The table lists band gaps for 10 crystals of space group Pmm2 that contain selenium, calculated with LDA in GPAW. Structural relaxation preceded these calculations and was done with PBE. The mean atomic mass column follows directly from each formula and was not calculated.

```
crystal	band gap (eV)	mean atomic mass (u)
Pb2SeS	0.39	131
Zn2Cd2Te3Se	0.32	102
CsScTeSe	1.32	96
Ba2TiSnSe6	0.00	92
Ba2ZrTiSe6	0.00	89
MoTeSe6	0.00	87
Sn2SeS	0.00	87
Zn3CdTeSe3	0.47	84
GeSnSeS	0.00	76
Zn3CdTeSeS2	0.58	72
```

The mean band gap is 0.54 eV for the 5 crystals that contain tellurium and 0.08 eV for the remainder. Across these crystals, the mean atomic mass gives no clear indication of the band gap.

With LDA, calculated band gaps usually come out smaller than measured ones. Whether every crystal listed here can be made is not settled by these calculations. Some are known only on paper.